## Calculated maximum atomic spin moment and density of states near the Fermi level of point defects in crystals that contain nickel

Consider the following 13 point defects in crystals that contain nickel. Their maximum atomic spin moment and density of states near the Fermi level were calculated using VASP 6.6.1 at the LDA level, and the results are given in the table. The crystal structures had been relaxed beforehand with PBEsol.

```
crystal      crystal structure                                    defect  max. spin moment of an atom (μB)  DOS within 0.4 eV of the Fermi level (states/eV per atom)
Ti3Ni13                  P-6m2                                   16.7% V                              0.15                                                        1.1
InNi3               Cu3Au type                Ga-doped, cell of 32 atoms                              0.22                                                        1.2
NiAg2O2                   R-3m                                     25% N                              0.24                                                        0.4
Ni                         fcc                Ta-doped, cell of 27 atoms                              0.52                                                        1.6
Mn2CoNiP2               P2_1/m                                    25% Fe                              2.18                                                        0.8
MnNiP                    P-62m                                  16.7% Pt                              2.19                                                        0.7
FeNi                      R-3m       Ni-on-Fe antisite, cell of 32 atoms                              2.28                                                        1.3
Fe2Co3Ni3                P-4m2                                  16.7% Pd                              2.67                                                        1.0
FeNi3               Cu3Au type                Hf-doped, cell of 32 atoms                              2.73                                                        1.0
MnFe3Ni12               P4/mmm  far pair of Co dopants, cell of 16 atoms                              2.73                                                        1.1
Fe2Ni3Pt3                 Pmm2                                  16.7% Pd                              2.93                                                        1.0
Fe3CoNi4Pd4               Pmm2                                  16.7% Mn                              3.03                                                        1.0
MnFeNi4Pd2                  Pm                                    25% Pt                              3.45                                                        1.0
```

The maximum atomic spin moment does not follow the density of states near the Fermi level in any obvious way here. Averaged over the 7 crystals that contain iron, the maximum atomic spin moment comes to 2.83 μB, compared with 0.92 μB for the rest. Looking down the maximum atomic spin moment column, the values run from 0.15 μB for Ti3Ni13 with 16.7% V up to 3.45 μB for MnFeNi4Pd2 with 25% Pt.